We calculated the formation energy and band gap of 10 crystals of space group Cmcm that contain oxygen with PBEsol, using CP2K. The values are collected below.

| crystal | formation energy (eV/atom) | band gap (eV) |
|---|---|---|
| NaSbO3 | -1.34 | 0.91 |
| Rb2FeO4 | -1.47 | 0.98 |
| Li2FeO4 | -1.47 | 0.19 |
| BaCuO2 | -1.70 | 0.00 |
| AgNbO3 | -1.86 | 0.71 |
| BaMgSO | -2.21 | 2.55 |
| Ca3Sn2O7 | -2.31 | 2.05 |
| TaBiO4 | -2.35 | 2.15 |
| NaNbO3 | -2.54 | 1.74 |
| BaSr2O3 | -2.65 | 2.60 |

At the two ends of the band gap range are BaSr2O3, with 2.60 eV, and BaCuO2, with 0.00 eV. Crystals with a larger band gap mostly have a lower formation energy. NaSbO3 goes against this tendency. Its band gap is larger than that of BaCuO2 (0.91 eV against 0.00 eV), yet its formation energy is higher (-1.34 eV/atom against -1.70 eV/atom).